Table of formation energy and volume per atom, crystals of space group Pmmm

Calculations with PBE in Quantum ESPRESSO gave formation energy and volume per atom for 8 crystals of space group Pmmm. The results are listed below. No calculation is needed for the mean atomic mass. The formula gives it. The volumes here come from PBE. They are usually slightly larger than measured, and the densities slightly lower.

```
crystal	formation energy (eV/atom)	volume per atom (Å³)	mean atomic mass (u)
CuRh3	0.05	13.6	93.07
Fe2NiPt	-0.16	12.7	91.37
CoNiMo2	0.02	13.0	77.38
Ba2LaAg3O7	-1.52	16.5	65.32
TaInB4	0.17	10.3	56.50
TaGaB4	0.00	9.3	48.99
TaAlB4	-0.30	8.8	41.86
Sc3AlN4	-1.68	10.8	27.23
```

The volume per atom is largest for Ba2LaAg3O7 (16.5 Å³) and smallest for TaAlB4 (8.8 Å³). A larger volume per atom mostly goes with a higher mean atomic mass.

Compare Ba2LaAg3O7 and Fe2NiPt. For Ba2LaAg3O7, the volume per atom is 16.5 Å³, for Fe2NiPt it is 12.7 Å³. So the volume per atom of Ba2LaAg3O7 is larger. But the mean atomic mass of Ba2LaAg3O7, 65.32 u, is lower than that of Fe2NiPt, 91.37 u. The mean volume per atom is 9.5 Å³ for the 3 crystals that contain tantalum. It is 13.3 Å³ for the rest.